This table covers 11 crystals of space group P4/mmm and gives phonon-limited resistivity at 300 K, c-axis product of resistivity and mean free path and formation energy for each. The values come from PBEsol calculations run in the unnamed code.

```
crystal  resistivity from phonons at 300 K (μΩ cm)  c-axis product of resistivity and mean free path (×10⁻¹⁶ Ω m²)  formation energy (eV/atom)
Al3Cu                                         4.00                                                           8.996                      -0.105
WMo2                                          6.08                                                           6.557                      -0.009
WMoSi4                                       13.61                                                          41.759                      -0.529
TaNbW2                                        4.67                                                           6.612                      -0.074
TaMo3                                         4.39                                                           7.126                      -0.125
In2Ag                                        10.02                                                          12.411                      -0.029
Ta3W                                         10.17                                                           5.790                      -0.036
V3W                                          14.57                                                           4.168                      -0.041
TiAlW2                                       17.61                                                           5.341                       0.046
VWGe4                                        20.32                                                          41.914                      -0.141
Nb3W                                         10.80                                                           5.178                      -0.023
```

The c-axis product of resistivity and mean free path of VWGe4 is the largest here, at 41.914 ×10⁻¹⁶ Ω m². That of V3W is the smallest, at 4.168 ×10⁻¹⁶ Ω m². Where the c-axis product of resistivity and mean free path is larger, the formation energy is mostly lower.

One exception is WMo2. Its c-axis product of resistivity and mean free path is larger than that of V3W, 6.557 ×10⁻¹⁶ Ω m² against 4.168 ×10⁻¹⁶ Ω m². Yet its formation energy is higher, -0.009 eV/atom against -0.041 eV/atom. Here too the tendency fails. The c-axis product of resistivity and mean free path of In2Ag (12.411 ×10⁻¹⁶ Ω m²) is larger than that of TaNbW2 (6.612 ×10⁻¹⁶ Ω m²), but the formation energy of In2Ag (-0.029 eV/atom) is higher than that of TaNbW2 (-0.074 eV/atom). Down one group of the periodic table: V3W 4.168 ×10⁻¹⁶ Ω m², Nb3W 5.178 ×10⁻¹⁶ Ω m², Ta3W 5.790 ×10⁻¹⁶ Ω m². The c-axis product of resistivity and mean free path rises at each step. WMoSi4 and VWGe4 have nearly the same c-axis product of resistivity and mean free path, 41.759 ×10⁻¹⁶ Ω m² and 41.914 ×10⁻¹⁶ Ω m². Their formation energy differs clearly, -0.529 eV/atom against -0.141 eV/atom.